### Crystals of three elements: density and volume per atom

The following table gives calculated density and volume per atom for 12 crystals of three elements. The calculations used PET-OMat-S and were carried out with UPET. Unlike the other columns, the mean atomic mass is obtained from the formula alone.

| crystal | structure | mean atomic mass (u) | density (g/cm³) | volume per atom (Å³) |
|---|---|---|---|---|
| CuPtGe2 | Pnnm | 101 | 10.006 | 16.76 |
| Zr2SiN4 | Imma | 38 | 5.272 | 11.99 |
| CaSi6N8 | Imm2 | 21 | 2.956 | 12.01 |
| Si5SnC6 | P3m1 | 28 | 4.016 | 11.41 |
| BaAu2S2 | I4/mmm | 119 | 8.617 | 22.95 |
| NaAlO2 | R-3m | 20 | 3.485 | 9.76 |
| CoNiPt2 | R-3m | 127 | 15.600 | 13.51 |
| FeCo2Pd | C2/m | 70 | 9.244 | 12.58 |
| Ba3PN | Pm-3m | 91 | 4.683 | 32.41 |
| HfNbC2 | Pmmn | 74 | 10.278 | 11.93 |
| CdBi2S4 | I-42d | 94 | 5.776 | 27.05 |
| FeCo3Si2 | Cm | 48 | 7.390 | 10.82 |

CoNiPt2 shows the highest density in the set, 15.600 g/cm³, while CaSi6N8 shows the lowest, 2.956 g/cm³. Crystals with a higher density tend to have a higher mean atomic mass as well, although the relation is not strict. One case that departs from this is FeCo2Pd, whose density of 9.244 g/cm³ exceeds the 5.776 g/cm³ of CdBi2S4, while its mean atomic mass of 70 u is lower than the 94 u of CdBi2S4. Density is the mean atomic mass divided by the volume per atom. For CdBi2S4 the volume per atom is 27.05 Å³ and for FeCo2Pd it is 12.58 Å³, and this larger volume makes CdBi2S4 less dense than FeCo2Pd despite its heavier atoms. Averaged over the 3 crystals that contain cobalt, the density is 10.745 g/cm³, while the remaining crystals average 6.121 g/cm³.